## Calculated work function and density of states near the Fermi level of films with (110) faces

The work function and density of states near the Fermi level reported here for 13 films with (110) faces are calculated values. I obtained them with PBEsol, as implemented in GPAW, and list them in the table. The structures used here had been relaxed with PBE in advance.

| crystal | crystal structure | film | work function (eV) | DOS within 0.2 eV of the Fermi level (states/eV per atom) |
|---|---|---|---|---|
| TiH2(110) | fluorite | 4.7 Å | 3.32 | 0.57 |
| MoN(110) | I4/mmm | 4.0 Å | 3.68 | 0.44 |
| LiMg2Ag(110) | Heusler | 11.8 Å | 3.93 | 0.47 |
| TiTaC2(110) | P4/mmm | 8.8 Å | 3.94 | 0.23 |
| NbVC2(110) | P4/mmm | 8.7 Å | 3.95 | 0.56 |
| ZrAlRh2(110) | – | 8 Å, Zr at the surface | 4.03 | 0.61 |
| TiSiGe(110) | F222 | 8.5 Å | 4.07 | 0.57 |
| In2Ni3Bi2(110) | C2/m | 7.9 Å | 4.23 | 0.60 |
| FeCo(110) | CsCl type | 12.1 Å | 4.25 | 0.71 |
| TiCoAuMo(110) | P4mm | 6.7 Å | 4.63 | 1.29 |
| Nb(110) | bcc | 7.0 Å | 4.67 | 1.40 |
| FeRh(110) | CsCl type | 10.6 Å | 4.89 | 0.87 |
| Pt(110) | fcc | 7.0 Å | 5.22 | 1.93 |

I observe a general tendency for the work function to be larger in crystals whose density of states near the Fermi level is higher, with some exceptions. An exception is TiH2(110): its density of states near the Fermi level of 0.57 states/eV per atom is higher than that of TiTaC2(110) (0.23 states/eV per atom), but its work function is smaller, 3.32 eV compared with 3.94 eV.